## Table of ionisation energy and minimum direct gap for films that contain oxygen

This table reports calculated ionisation energy and minimum direct gap for 15 films that contain oxygen. The calculations were made with PBE0@PBE in GPAW. Before these calculations, I relaxed the crystal structures with PBE.

```
crystal         crystal structure    film  ionisation energy (eV)  minimum direct gap (eV)
SiCO4(010)                     Cc   7.8 Å                  10.343                     8.54
KIO4(001)                  I4_1/a   9.7 Å                   9.543                     5.38
ZrGeO4(001)                I4_1/a  10.7 Å                   9.214                     6.39
HfGeO4(001)                I4_1/a   7.9 Å                   9.195                     6.30
Ga2O3(0001)                  R-3c   9.1 Å                   8.564                     5.06
LaNbO4(001)                I4_1/a   8.8 Å                   8.489                     6.72
LaNbSi2O8(100)              I-4m2   3.5 Å                   8.299                     4.16
YAlO3(11-20)                 R-3c   8.0 Å                   8.048                     6.27
TaNO(001)                  P2_1/c  10.3 Å                   8.040                     3.86
Zn3SO2(110)                Cmc2_1  15.5 Å                   7.920                     3.67
ZrHfO4(010)                P2_1/m   3.6 Å                   7.786                     6.24
HfSiO4(110)                 F-43m   8.7 Å                   7.537                     3.25
Mg2CdO3(010)                 Immm   9.0 Å                   6.627                     3.95
BaHgO2(11-20)                R-3m   8.4 Å                   5.877                     4.62
Y2SeO2(11-20)               P-3m1   7.7 Å                   5.440                     3.97
```

Among these crystals, the minimum direct gap reaches its maximum of 8.54 eV for SiCO4(010) and its minimum of 3.25 eV for HfSiO4(110). Crystals with a larger minimum direct gap mostly have a higher ionisation energy as well. The tendency does not hold for LaNbO4(001) and KIO4(001). The minimum direct gap is 6.72 eV for LaNbO4(001) and 5.38 eV for KIO4(001), so it is larger for LaNbO4(001), whereas the ionisation energy of LaNbO4(001) (8.489 eV) is lower than that of KIO4(001) (9.543 eV). ZrHfO4(010) and LaNbSi2O8(100) form another exception. In my results the minimum direct gap of ZrHfO4(010) is 6.24 eV and that of LaNbSi2O8(100) is 4.16 eV, making it the larger minimum direct gap of the two. The ionisation energy of ZrHfO4(010), however, is 7.786 eV, which is lower than the 8.299 eV found for LaNbSi2O8(100).